**A computational survey of formation energy, mean nearest-neighbour distance and density in crystals of two elements**

We report the formation energy, mean nearest-neighbour distance and density of 14 crystals of two elements. All values were obtained from MACE-MPA-0 calculations performed with MACE.

```
crystal,formation energy (eV/atom),mean nearest-neighbour distance (Å),density (g/cm³)
AgSb3 (Cu3Au type),0.2516,3.30,7.731
CdAg2 (cubic Laves),0.0310,2.95,8.912
AlAg4 (R-3m),-0.0245,2.84,8.698
HfCu (WC type),0.1572,2.81,11.222
NbW4 (I4/mmm),-0.0518,2.76,16.731
ZrSe2 (Pca2_1),-1.1692,2.69,5.891
GeSn (Pmma),0.0690,2.61,5.415
Pb6O (P-31c),-0.1771,2.57,10.753
TiCo2 (cubic Laves),-0.3066,2.50,7.338
Fe5Ni3 (Im-3m),0.0381,2.48,8.060
Si3Ge13 (Cm),0.0061,2.44,4.666
Si7Sn (Cm),0.0685,2.40,2.953
Na2O (Pnma),-1.2395,2.38,2.489
Si3Ge (P2/m),0.0042,2.38,3.069
```

With some exceptions, the crystals with a larger mean nearest-neighbour distance also show a higher density. This tendency is not without exceptions. Although AgSb3 has the larger mean nearest-neighbour distance (3.30 Å against 2.76 Å for NbW4), its density of 7.731 g/cm³ is lower than that of NbW4, 16.731 g/cm³.